Each row of the table is one of 10 crystals of space group I4/mmm that contain cobalt. The columns hold density of states near the Fermi level, density, formation energy and mean nearest-neighbour distance. These were obtained from calculations with PBEsol in VASP.

| crystal | DOS within 0.2 eV of the Fermi level (states/eV per atom) | density (g/cm³) | formation energy (eV/atom) | mean nearest-neighbour distance (Å) |
|---|---|---|---|---|
| NdCo2Ge2 | 1.414 | 8.51 | −0.6246 | 2.468 |
| CeCo2Si2 | 1.283 | 7.12 | −0.8027 | 2.417 |
| Co2NiCu | 1.157 | 9.38 | 0.1099 | 2.426 |
| Co3N2 | 0.822 | 7.80 | 0.1042 | 1.836 |
| GdCo2Ge2 | 0.705 | 9.05 | −0.6753 | 2.458 |
| YCo2Si2 | 0.560 | 6.15 | −0.9042 | 2.394 |
| Al2CoCu | 0.477 | 6.08 | −0.4115 | 2.466 |
| CaCo2Ge2 | 0.448 | 6.43 | −0.5245 | 2.459 |
| Al6Co | 0.430 | 3.55 | −0.1772 | 2.640 |
| CoPd2Si6 | 0.221 | 5.59 | −0.4033 | 2.389 |

Crystals with a higher density mostly have a higher density of states near the Fermi level as well. Compare GdCo2Ge2 with CeCo2Si2. The density is 9.05 g/cm³ for GdCo2Ge2 and 7.12 g/cm³ for CeCo2Si2, so it is higher for GdCo2Ge2. The density of states near the Fermi level is 0.705 states/eV per atom for GdCo2Ge2 and 1.283 states/eV per atom for CeCo2Si2, which is lower for GdCo2Ge2. The highest density of states near the Fermi level in the table is that of NdCo2Ge2, 1.414 states/eV per atom. The lowest is that of CoPd2Si6, 0.221 states/eV per atom.